### The Debye temperature, density and lattice parameter a of crystals with the cubic perovskite structure from calculation

Each of the 9 crystals with the cubic perovskite structure in the table has been treated with SevenNet-0 in SevenNet, and the Debye temperature, density and lattice parameter a given there are the results of these calculations.

| crystal | elastic Debye temperature (K) | density (g/cm³) | a (Å) |
|---|---|---|---|
| CsCdBr3 | 153.6 | 4.55 | 5.617 |
| KMgF3 | 528.5 | 3.00 | 4.054 |
| KMnF3 | 381.6 | 3.24 | 4.264 |
| NaNiF3 | 420.9 | 3.61 | 3.997 |
| KNiF3 | 411.9 | 3.80 | 4.073 |
| CsTlF3 | 193.7 | 5.93 | 4.797 |
| RbNiF3 | 360.6 | 4.71 | 4.138 |
| CsNiF3 | 329.4 | 5.41 | 4.243 |
| BaRuO3 | 385.1 | 7.07 | 4.067 |

A larger lattice parameter a generally goes along with a lower Debye temperature in this table. A comparison of KMgF3 with NaNiF3 runs the other way. With 4.054 Å against 3.997 Å, the lattice parameter a of KMgF3 is larger, while its Debye temperature, 528.5 K against 420.9 K, is higher. Taken together, the 3 crystals that contain caesium reach a mean Debye temperature of 225.6 K. For the remaining crystals the mean is 414.8 K. Replacing one element by the next member below it in the same group, as in NaNiF3 420.9 K, KNiF3 411.9 K, RbNiF3 360.6 K, CsNiF3 329.4 K, lowers the Debye temperature at every step. At the upper end of the Debye temperature values stands KMgF3 with 528.5 K. The lower end is held by CsCdBr3, with 153.6 K.